**Worked example: volume per atom, density and formation energy of crystals of four elements**

Consider 9 crystals of four elements. For each of them, volume per atom, density and formation energy were calculated with PBEsol, using VASP 6.6.1, and the results are collected in the table.

```
crystal            volume per atom (Å³)  density (g/cm³)  formation energy (eV/atom)
Zr2TaGe2C (P3m1)                 18.870            7.636                      0.1271
CoCu2RhIr2 (Pmm2)                12.612           14.776                      0.1270
Al2In4PN5 (Cm)                   15.024            5.657                     -0.3290
ReMoTe2S2 (Imm2)                 21.332            7.803                     -0.5307
Zr2AlRh4Sb (R-3m)                16.214            9.509                     -0.8338
TiNb4CN4 (C2/m)                  10.386            7.794                     -1.2644
HfTiN2F2 (P-4m2)                 10.467            7.730                     -2.2023
Mg2Al3GaO8 (R-3m)                 9.748            3.982                     -2.8785
YScTi2O6 (P2_1/c)                11.508            4.698                     -3.1500
```

Reading down the column, ReMoTe2S2 has the largest volume per atom, 21.332 Å³, and Mg2Al3GaO8 the smallest, 9.748 Å³. If the rows are compared pairwise, the one with the higher formation energy usually also has the larger volume per atom.

Against the tendency, CoCu2RhIr2 combines a higher formation energy than ReMoTe2S2 (0.1270 eV/atom against -0.5307 eV/atom) with a volume per atom that is smaller (12.612 Å³ against 21.332 Å³). Splitting the table helps. For the 3 crystals that contain titanium, the mean volume per atom is 10.787 Å³, and for the remaining ones it is 15.633 Å³.